# Crystals that contain aluminium: computed density, volume per atom and band gap

The following density, volume per atom and band gap of 9 crystals that contain aluminium were calculated with GPAW at the PW91 level. The mean atomic mass needs no calculation of the crystal and is derived from the formula alone.

```
crystal,mean atomic mass (u),density (g/cm³),volume per atom (Å³),band gap (eV)
KAlO2 (Fd-3m),24.5,2.46,16.5,2.947
AlBP2 (R3m),24.9,2.55,16.2,0.618
SrHfAl2O6 (P4/mmm),41.6,6.73,10.3,2.147
AlCu (P4/mmm),45.3,5.54,13.6,0.000
AlGaInP3 (P3m1),50.7,3.71,22.7,1.003
Al2Ga2As3P (Fmm2),56.1,4.06,23.0,1.101
NbAlRu2 (Heusler),80.5,9.04,14.8,0.000
Al2Au (antifluorite),83.6,7.47,18.6,0.000
AlNiPt (I4mm),93.6,11.67,13.3,0.000
```

Where the band gap is larger, the mean atomic mass is mostly lower. Compare Al2Ga2As3P with AlBP2: the band gap is 1.101 eV against 0.618 eV, while the mean atomic mass is 56.1 u against 24.9 u, so the mean atomic mass of Al2Ga2As3P is higher despite its larger band gap.

These results do not tell whether each crystal can be prepared, and some of the structures exist only on paper.